## Computed minimum optical phonon frequency, formation energy, Young's modulus and Debye temperature across crystals that contain platinum

The table lists the minimum optical phonon frequency, formation energy, Young's modulus and Debye temperature of 11 crystals that contain platinum, calculated with PET-OMat-S in UPET.

| crystal | structure | min. optical phonon at Γ (cm⁻¹) | formation energy (eV/atom) | Young's modulus (GPa) | elastic Debye temperature (K) |
|---|---|---|---|---|---|
| Mn2FePt | Pmmm | 135.3 | -0.09 | 312.5 | 464.38 |
| AlCoNiPt | Pmm2 | 125.5 | -0.35 | 192.5 | 366.14 |
| Co3Pt | Cu3Au type | 109.9 | -0.06 | 234.7 | 400.82 |
| Nb3Co6PtW3 | Cm | 68.7 | -0.14 | 266.7 | 392.51 |
| Pt2SiGe | Pmma | 39.8 | -0.47 | 127.9 | 254.70 |
| MnPt7 | Cmmm | 71.7 | -0.19 | 159.5 | 235.66 |
| PdPt3Si2Ge2 | Pm | 35.1 | -0.55 | 138.2 | 281.78 |
| Co5PtSi3 | Amm2 | 75.4 | -0.37 | 180.9 | 404.15 |
| HfPtSi2 | Pmn2_1 | 73.1 | -0.62 | 135.4 | 280.28 |
| PtAs2 | Pnnm | 88.7 | -0.49 | 155.5 | 304.38 |
| VPt8 | I4/mmm | 88.7 | -0.28 | 195.3 | 259.08 |

Across the table, the Young's modulus spans from 127.9 GPa for Pt2SiGe up to 312.5 GPa for Mn2FePt. In most cases, the crystals with the higher formation energy also have the higher Young's modulus. The tendency does not hold for Pt2SiGe and PdPt3Si2Ge2. Although Pt2SiGe has a higher formation energy, -0.47 eV/atom compared with -0.55 eV/atom, its Young's modulus of 127.9 GPa is lower than the 138.2 GPa of PdPt3Si2Ge2. Averaged over the 4 crystals that contain silicon, the Young's modulus is 145.6 GPa, against 216.7 GPa for the rest. Calculations such as these cannot show whether every crystal in the set can be made. Some are known only on paper.